**Longitudinal speed of sound and bulk modulus of crystals of three elements**

Below are 18 crystals of three elements. For each, longitudinal speed of sound and bulk modulus were computed with PET-OMat-S in UPET 0.3.1.

```
crystal       structure  longitudinal speed of sound (km/s)  bulk modulus (GPa)
MnFe3Co2          P-3m1                                6.23                 205
Co2NiIr          P2_1/m                                5.20                 202
Zr5HfN8            R-3m                                6.78                 196
VWO4               Pnc2                                6.12                 186
Co4Ni5Cu3          Pmm2                                5.64                 185
YScN2             P-3m1                                8.17                 171
NbNiCu2           F-43m                                4.83                 170
Pd5RuGe3           Amm2                                4.47                 155
YAl8Co4          I4/mmm                                6.97                 127
ZrCoGe2          Pmc2_1                                4.80                 116
ScPtSb     half-Heusler                                4.39                 108
In2NiCu            C2/m                                4.11                  87
BeSnSe2            R-3m                                3.77                  62
Mg5Cd2Se7          Immm                                4.73                  61
Ca3Si5Ge             R3                                6.12                  58
Ge5Te3Se2          R-3m                                3.81                  46
Ca2ZnPt            Amm2                                3.54                  44
CaAlIn            P-4m2                                4.33                  41
```

Crystals with a higher bulk modulus tend to have a higher longitudinal speed of sound. Pd5RuGe3 and Ca3Si5Ge go against this. Pd5RuGe3 has the higher bulk modulus (155 GPa against 58 GPa) but the lower longitudinal speed of sound (4.47 km/s against 6.12 km/s). Here too the tendency fails. The bulk modulus of Co2NiIr (202 GPa) is higher than that of YAl8Co4 (127 GPa), but the longitudinal speed of sound of Co2NiIr (5.20 km/s) is lower than that of YAl8Co4 (6.97 km/s). YScN2 and NbNiCu2 match in bulk modulus (171 GPa, 170 GPa) but not in longitudinal speed of sound (8.17 km/s, 4.83 km/s).